# Results for effective electron mass, density and volume per atom of crystals that contain tantalum

This table contains 7 crystals that contain tantalum. Their effective electron mass, density and volume per atom were computed in the unnamed plane-wave code with PBEsol.

| crystal | electron mass (mₑ) | density (g/cm³) | volume per atom (Å³) |
|---|---|---|---|
| TaNbO5 (I4mm) | 0.4 | 4.47 | 18.8 |
| TaNbO5 (P2_1/m) | 0.6 | 6.07 | 13.8 |
| TaNbSb2O10 (Pm) | 0.5 | 5.83 | 13.8 |
| LaMg2TaO6 (C2/m) | 0.6 | 5.77 | 13.4 |
| TaVMoO8 (P1) | 0.7 | 5.16 | 13.3 |
| LuTaO4 (Cmc2_1) | 1.7 | 8.96 | 13.0 |
| Ta5NbO15 (P1) | 2.7 | 7.70 | 12.7 |

A tendency is seen for the effective electron mass to fall as the volume per atom rises: a larger volume per atom mostly goes with a smaller effective electron mass. The smallest effective electron mass was calculated for TaNbO5 (I4mm) and the largest for Ta5NbO15, with values of 0.4 mₑ and 2.7 mₑ respectively.